The table lists the volume per atom and Debye temperature of 8 crystals that contain cobalt, calculated with MEAM in LAMMPS.

| crystal | structure | volume per atom (Å³) | elastic Debye temperature (K) |
|---|---|---|---|
| FeCo2Ni | P3m1 | 11.225 | 456.8 |
| CoNi2 | CdI2 type | 10.971 | 483.5 |
| Fe2Co4Ni | C2/m | 11.329 | 429.2 |
| CoCu | P-3m1 | 11.479 | 402.3 |
| MnFe2Co | C2/m | 11.681 | 430.5 |
| CoCu2 | P-3m1 | 11.651 | 381.8 |
| MnCo3 | P-6m2 | 11.268 | 427.8 |
| CoNi5 | C2/m | 10.966 | 483.9 |

In this set, the volume per atom is largest for MnFe2Co (11.681 Å³) and smallest for CoNi5 (10.966 Å³). Across the table, Debye temperature and volume per atom mostly move in opposite directions, a higher Debye temperature usually meaning a smaller volume per atom.

Compare MnFe2Co and CoCu: MnFe2Co has the higher Debye temperature, 430.5 K against 402.3 K, yet its volume per atom of 11.681 Å³ is larger than the 11.479 Å³ found for CoCu. Mean volume per atom: 11.123 Å³ for the 4 crystals that contain nickel, 11.520 Å³ for the others.